# Computed band gaps for a set of crystals that contain chlorine

The table below lists the band gaps of 9 crystals that contain chlorine, calculated with PBE in Quantum ESPRESSO. The mean atomic mass column is taken from the formula rather than from the calculations.

```
crystal	mean atomic mass (u)	band gap (eV)
CdNiPCl (I-4m2)	59.38	0.000
Hf2NCl (P-6m2)	101.61	0.000
Cs2MoCl6 (Fm-3m)	63.83	0.000
Mn2PCl (R-3m)	44.08	0.865
LuY2ClO4 (P4/mmm)	56.53	1.550
GaCuPCl (R3m)	49.92	1.304
LiInBiCl (P-6m2)	91.55	0.000
BaCaCl2F2 (R-3m)	47.72	3.296
LiAg4Cl5 (C2/m)	61.57	1.372
```

The band gap and the mean atomic mass broadly move in opposite directions: crystals with a larger band gap mostly show a lower mean atomic mass. LuY2ClO4 and Mn2PCl go against this tendency. LuY2ClO4 has the larger band gap (1.550 eV against 0.865 eV), yet its mean atomic mass is higher (56.53 u against 44.08 u). With PBE, calculated band gaps tend to fall below the measured values. It should be borne in mind that calculations of this kind leave open whether each crystal can be made, as some exist only on paper.